## Minimum direct gaps for a set of crystals of three elements

Calculations with M08-SO in VASP 6.6.1 provide the minimum direct gaps of the 7 crystals of three elements shown in the table below. The crystal structures had been relaxed beforehand with r2SCAN. Unlike the other quantities, the mean atomic mass is not calculated but derived from the chemical formula.

```
crystal   structure  minimum direct gap (eV)  mean atomic mass (u)
Sn3Te2Se      P-3m1                    1.860                   115
Pb3Te2Se      P-3m1                    2.691                   159
CsYO2      P6_3/mmc                    5.141                    63
YAuO2      P6_3/mmc                    5.967                    79
YAgO2      P6_3/mmc                    6.820                    57
YCuO2      P6_3/mmc                    6.839                    46
LiYO2      P6_3/mmc                    6.948                    32
```

In general, the mean atomic mass decreases as the minimum direct gap increases, although the correspondence is not strict. Pb3Te2Se departs from this trend. Its minimum direct gap is larger than that of Sn3Te2Se (2.691 eV against 1.860 eV), yet its mean atomic mass is higher (159 u against 115 u).